The band gap, surface energy and ionisation energy of 14 films with (11-20) faces were calculated with PBE, using the unnamed code, and are collected in the table.

| crystal | crystal structure | film | band gap (eV) | surface energy (J/m²) | ionisation energy (eV) |
|---|---|---|---|---|---|
| Ga5AsP4(11-20) | R3m | 5.9 Å | 0.5 | 0.74 | 5.3 |
| AlGa2In2As5(11-20) | R3m | 8.4 Å | 1.1 | 0.48 | 5.0 |
| In5AsP4(11-20) | R3m | 6.4 Å | 0.7 | 0.58 | 5.2 |
| AlGaPN(11-20) | R3m | 7.0 Å | 0.7 | 0.35 | 4.8 |
| Si4Ge2SnC3(11-20) | R3m | 3.5 Å | 0.6 | 0.54 | 4.6 |
| SrPbCl4(11-20) | R-3m | 10.0 Å | 4.1 | 0.16 | 6.8 |
| MgO(11-20) | wurtzite | 5.0 Å | 2.7 | 1.35 | 5.3 |
| CdHgTeSe(11-20) | P3m1 | 11.4 Å | 0.8 | 0.12 | 5.2 |
| GePb4C3(11-20) | P3m1 | 7.9 Å | 0.2 | 0.55 | 4.4 |
| MgZn2O3(11-20) | P3m1 | 8.2 Å | 1.7 | 1.01 | 5.6 |
| LiNbO3(11-20) | R3c | 7.8 Å | 3.1 | 1.01 | 7.2 |
| AlGa2AsP2(11-20) | P3m1 | 5.9 Å | 0.5 | 0.77 | 5.4 |
| ZnGeN2(11-20) | R3m | 6.4 Å | 0.7 | 1.08 | 5.6 |
| YAlO3(11-20) | R-3c | 8.0 Å | 3.9 | 1.22 | 6.4 |

With 4.1 eV, SrPbCl4(11-20) shows the largest band gap of the crystals listed, whereas GePb4C3(11-20) shows the smallest band gap, 0.2 eV. Crystals with a larger band gap tend to have a higher ionisation energy. The tendency does not hold for AlGa2In2As5(11-20) relative to AlGa2AsP2(11-20): with 1.1 eV against 0.5 eV, AlGa2In2As5(11-20) has the larger band gap, but its ionisation energy of 5.0 eV is lower than that of AlGa2AsP2(11-20), 5.4 eV. Another exception is found in AlGaPN(11-20) relative to Ga5AsP4(11-20): the band gap is larger for AlGaPN(11-20) (0.7 eV versus 0.5 eV), whereas the ionisation energy is lower for AlGaPN(11-20) (4.8 eV versus 5.3 eV).